**Table of basal-plane thermal expansion coefficient at 300 K, minimum optical phonon frequency, Debye temperature and Grüneisen parameter for crystals of space group P4/nmm**

The table gives calculated values for 9 crystals of space group P4/nmm. It shows the basal-plane thermal expansion coefficient at 300 K, minimum optical phonon frequency, Debye temperature and Grüneisen parameter. We used PBEsol in VASP 6.6.1 for all of them.

| crystal | basal-plane thermal expansion coefficient at 300 K (×10⁻⁶/K) | min. optical phonon at Γ (cm⁻¹) | elastic Debye temperature (K) | Grüneisen parameter at 300 K |
|---|---|---|---|---|
| KCdBi | 24.2 | 26.8 | 137.92 | 1.37 |
| BaHI | 15.4 | 63.0 | 196.65 | 1.66 |
| KLiTe | 29.9 | 68.4 | 210.68 | 1.38 |
| TaSiAs | 7.2 | 93.6 | 438.95 | 1.57 |
| LiBeAs | 17.2 | 113.2 | 439.06 | 1.28 |
| NaLiS | 32.1 | 138.6 | 452.81 | 1.44 |
| HfSiS | 7.4 | 103.3 | 464.77 | 1.53 |
| HfSiO | 13.8 | 108.2 | 494.77 | 2.34 |
| LiBeP | 16.1 | 196.5 | 665.88 | 1.27 |

Crystals with a higher Debye temperature mostly have a higher minimum optical phonon frequency as well. This is a trend, not a strict rule. HfSiS and LiBeAs go against this trend. The Debye temperature of HfSiS is higher (464.77 K against 439.06 K). But its minimum optical phonon frequency is lower (103.3 cm⁻¹ against 113.2 cm⁻¹).